We look at 9 films with (110) faces in this table. The density of states near the Fermi level and work function were calculated with r2SCAN+rVV10, using VASP. The geometry of each crystal was relaxed earlier, using PBE.

```
crystal	crystal structure	film	DOS within 0.2 eV of the Fermi level (states/eV per atom)	work function (eV)
GaCo(110)	CsCl type	6.1 Å	0.85	4.9
Fe3Co(110)	Fm-3m	4.0 Å	0.77	4.7
TiNbSi4(110)	F222	4.2 Å	0.68	4.1
HfCoSi(110)	–	8 Å, Co at the surface	0.67	3.8
TiRu(110)	CsCl type	6.5 Å	0.66	4.7
LaPtGe(110)	I4_1md	4.6 Å	0.54	3.1
HfTi2N3(110)	I4/mmm	8.7 Å	0.46	2.4
LiMg2Ag(110)	Heusler	9.4 Å	0.40	4.0
CaGa2C2(110)	P2/m	10.2 Å	0.22	3.5
```

Crystals with a higher density of states near the Fermi level tend to have a larger work function as well. Take LaPtGe(110) and LiMg2Ag(110). The density of states near the Fermi level of LaPtGe(110) is higher, 0.54 states/eV per atom against 0.40 states/eV per atom. But its work function is smaller, 3.1 eV against 4.0 eV. Compare HfTi2N3(110) with CaGa2C2(110) as well. For HfTi2N3(110), the density of states near the Fermi level is higher: 0.46 states/eV per atom against 0.22 states/eV per atom. The work function of HfTi2N3(110) is smaller all the same, with 2.4 eV against 3.5 eV. The highest density of states near the Fermi level belongs to GaCo(110) (0.85 states/eV per atom). The lowest density of states near the Fermi level belongs to CaGa2C2(110) (0.22 states/eV per atom). The mean density of states near the Fermi level is 0.76 states/eV per atom for the 3 crystals that contain cobalt. It is 0.49 states/eV per atom for all the others.